Calculated effective hole mass and density of 6 crystals that contain nitrogen are given below. Method: OFR2. Program: VASP 6.6.1.

```
crystal           hole mass (mₑ)  density (g/cm³)
Sc2C3N6 (C2/m)              1.15              2.9
B2PN (Pmn2_1)               0.37              3.2
YScC3N6 (Cm)                1.31              3.3
TiGeN2O (Cc)                1.93              3.6
Ga3BP2N2 (P-4m2)            0.24              4.8
MgWN2 (P6_3/mmc)            0.38             10.1
```

Density ranges from 2.9 g/cm³ for Sc2C3N6 to 10.1 g/cm³ for MgWN2. For these crystals, effective hole mass and density are not related in any evident way.